# Calculated transverse speed of sound and Young's modulus for crystals that contain silicon

This table gives calculated values of the transverse speed of sound and Young's modulus for 13 crystals that contain silicon, obtained with SevenNet-l3i5 in SevenNet 0.13.0. No calculation is involved in the mean atomic mass, which follows from the composition given by the formula.

```
crystal        structure  mean atomic mass (u)  transverse speed of sound (km/s)  Young's modulus (GPa)
SnSiO4            C222_1                    35                              2.19                  29.46
SnSiO4                C2                    35                              2.22                  38.37
AgSi2P3               Cm                    43                              2.64                  68.60
Si6Ge5Sn            P31m                    54                              2.89                  84.02
Si2CSO                Cc                    23                              4.22                 100.01
ZrNiSi2           Pmn2_1                    52                              2.57                 105.94
Mg2SiGeO6             Cc                    25                              3.87                 131.72
LuYSiGeO7             P1                    43                              3.19                 142.82
ZrHfCo2Ni2Si4       C2/m                    62                              2.78                 158.99
Ti4Ni4Si3Ge           Pm                    49                              3.27                 170.30
TiTaMoSi6             P2                    55                              3.16                 171.65
Ti3V3Si2C4          P3m1                    33                              4.32                 238.81
Hf2SiSnO8           Imm2                    53                              3.50                 242.14
```

Ti3V3Si2C4 has the highest transverse speed of sound in the table (4.32 km/s). The lowest transverse speed of sound is found for SnSiO4 (C222_1) (2.19 km/s). In most of the table, where the Young's modulus is higher, the transverse speed of sound is higher as well. TiTaMoSi6 and Si2CSO run against this tendency. Although the Young's modulus of TiTaMoSi6 is higher, 171.65 GPa as against 100.01 GPa, its transverse speed of sound (3.16 km/s) is lower than that of Si2CSO (4.22 km/s).